**Point defects in crystals that contain rubidium: computed substitution energy, gap between filled and empty levels and change in volume per atom**

This memo covers 8 point defects in crystals that contain rubidium. For each one the table gives substitution energy, gap between filled and empty levels and change in volume per atom, as calculated with PBEsol in VASP.

```
crystal     crystal structure                                                               defect  substitution energy (eV)  gap between filled and empty levels (eV)  change in volume (%)
Rb3CuO2                P2_1/c                                            K-doped, cell of 24 atoms                       0.0                                     1.508                −0.774
RbMnSb                 P4/nmm  Zn-doped, −1.5% biaxial strain in the (001) plane, cell of 24 atoms                      −0.4                                     0.331                −0.113
CsRbSnI6                F-43m                                           Hf-doped, cell of 36 atoms                      −3.0                                     0.236                 0.265
CsRbCl2                P4/mmm                                           Te-doped, cell of 32 atoms                       3.7                                     0.205                 2.864
CsRbH2                 P4/mmm                                           Ba-doped, cell of 32 atoms                       0.6                                     0.000                 0.988
CsRbSCl6                F-43m                                            V-doped, cell of 36 atoms                      −4.6                                     0.000                −0.146
Rb2Ca2SbAs               P4mm  Sr-doped, +1.5% biaxial strain in the (001) plane, cell of 24 atoms                       0.6                                     0.000                −0.649
RbZn4As3               P4/mmm                                           Sr-doped, cell of 32 atoms                      −0.5                                     0.000                −2.479
```

Knowing the change in volume per atom of a crystal here tells you little about its gap between filled and empty levels.